## Point defects in crystals that contain nitrogen: maximum shift of a host atom and defect formation energy

For 14 point defects in crystals that contain nitrogen, this entry gives maximum shift of a host atom and defect formation energy as obtained from r2SCAN+D3(BJ)-ATM calculations in the unnamed code.

| crystal | crystal structure | defect | max. shift of a host atom (Å) | defect formation energy (eV) |
|---|---|---|---|---|
| Ta2Nb3N5 | P-6m2 | N vacancy (site 1 of 3), cell of 39 atoms | 0.02 | 5.195 |
| NbN | NiAs type | N vacancy, cell of 35 atoms | 0.03 | 3.306 |
| MgZnSi2N4 | Pc | Zn-on-Mg antisite, cell of 32 atoms | 0.03 | 1.695 |
| ScAl3N4 | Pm-3m | N vacancy (next to 6 Al), cell of 31 atoms | 0.07 | 6.304 |
| Zr3InN2 | P6_3/mmc | N vacancy, cell of 35 atoms | 0.08 | 3.942 |
| Ti5Ge3N | P6_3/mcm | Ti vacancy (8-fold site), cell of 35 atoms | 0.11 | 2.425 |
| ScGa2N3 | P6_3mc | F interstitial, cell of 49 atoms | 0.13 | −1.190 |
| NbVN2 | P-6 | V vacancy (site 3 of 3), cell of 35 atoms | 0.14 | 4.844 |
| Zr3CN | R-3 | C interstitial, cell of 31 atoms | 0.14 | −1.749 |
| HC2N3 | Cmc2_1 | H vacancy, cell of 47 atoms | 0.14 | 2.287 |
| Si3GeSn2N8 | Pm | N vacancy (site 3 of 8), cell of 27 atoms | 0.15 | 3.897 |
| YN | P6_3/mmc | Y vacancy, cell of 47 atoms | 0.30 | 6.040 |
| GaAlN2 | Cm | Ga interstitial, cell of 49 atoms | 0.91 | 9.497 |
| AgCNO | Cmcm | Ag interstitial, cell of 33 atoms | 1.58 | 2.071 |

In this set the maximum shift of a host atom is largest for the Ag interstitial in AgCNO (1.58 Å) and smallest for the N vacancy in Ta2Nb3N5 (0.02 Å). The maximum shift of a host atom gives little guide to the defect formation energy here. All defects here are neutral. Their energies refer to atoms exchanged with the pure elements.